## Results on degree of spin polarisation near the Fermi level and maximum zone-centre phonon frequency without LO shift for crystals that contain lithium

The table below lists the degree of spin polarisation near the Fermi level and maximum zone-centre phonon frequency without LO shift of 6 crystals that contain lithium, as calculated with PBEsol in VASP 6.6.1. It should be stated that the mean atomic mass follows from the formula alone and is not a calculated quantity.

| crystal | degree of spin polarisation (%) | max. phonon at Γ, no LO shift (cm⁻¹) | mean atomic mass (u) |
|---|---|---|---|
| Li2CrSe2 (P-4m2) | 100 | 395.6 | 44.8 |
| LiMn (CsCl type) | 73 | 411.5 | 30.9 |
| LiTiFePt (F-43m) | 56 | 472.5 | 76.4 |
| LiFePt2 (P4/mmm) | 54 | 437.8 | 113.2 |
| LiFe3 (Cu3Au type) | 14 | 556.4 | 43.6 |
| Li2CuO2 (Immm) | 3 | 623.2 | 21.9 |

The degree of spin polarisation near the Fermi level ranges from 3 % for Li2CuO2 to 100 % for Li2CrSe2. In general, the higher the degree of spin polarisation near the Fermi level, the lower the maximum zone-centre phonon frequency without LO shift, with some exceptions. One departure from the trend concerns LiTiFePt and LiFePt2. With a degree of spin polarisation near the Fermi level of 56 %, LiTiFePt lies above LiFePt2 at 54 %, but its maximum zone-centre phonon frequency without LO shift, 472.5 cm⁻¹, is higher than that of LiFePt2, 437.8 cm⁻¹.